## Results for tantalum-doped crystals: distance to the site's neighbours, density of states near the Fermi level, change in volume per atom and substitution energy

The table below lists the distance to the site's neighbours, density of states near the Fermi level, change in volume per atom and substitution energy of 7 tantalum-doped crystals, as calculated with rVV10 in the unnamed plane-wave code.

```
crystal,crystal structure,defect,mean distance to neighbours (Å),DOS within 0.4 eV of the Fermi level (states/eV per atom),change in volume (%),substitution energy (eV)
Hf3Te2S4,P3m1,"Ta-doped, cell of 36 atoms",2.54,0.31,-1.183,2.28
TiTe2,CdI2 type,"Ta-doped, cell of 27 atoms",2.83,0.59,0.207,1.23
TiSe2,R-3m,"Ta-doped, cell of 36 atoms",2.61,0.42,0.163,0.94
NbS3,P-1,"Ta-doped, cell of 32 atoms",2.58,0.19,-0.111,0.23
NbWS4,P-6m2,"Ta-doped, cell of 24 atoms",2.48,0.36,0.060,0.02
PtSe2,CdI2 type,"Ta-doped, cell of 54 atoms",2.65,0.33,1.289,-0.15
VPt3S8,P-3m1,"Ta-doped, cell of 36 atoms",2.49,0.47,1.553,-0.94
```

In general, a higher density of states near the Fermi level goes along with a larger change in volume per atom in these crystals, with some exceptions. One exception is Ta-doped TiSe2 compared with Ta-doped PtSe2. Although the density of states near the Fermi level of Ta-doped TiSe2 is higher, at 0.42 states/eV per atom against 0.33 states/eV per atom, its change in volume per atom of 0.163 % is smaller than the 1.289 % of Ta-doped PtSe2.

A mean density of states near the Fermi level of 0.33 states/eV per atom is found for the 4 crystals that contain sulfur, and one of 0.45 states/eV per atom for the remaining crystals. Looking at the density of states near the Fermi level column, Ta-doped TiTe2 stands at the top with 0.59 states/eV per atom, whereas Ta-doped NbS3, at 0.19 states/eV per atom, has the lowest density of states near the Fermi level of the table.

All defects are treated as neutral, with energies given for atoms exchanged with the pure elements.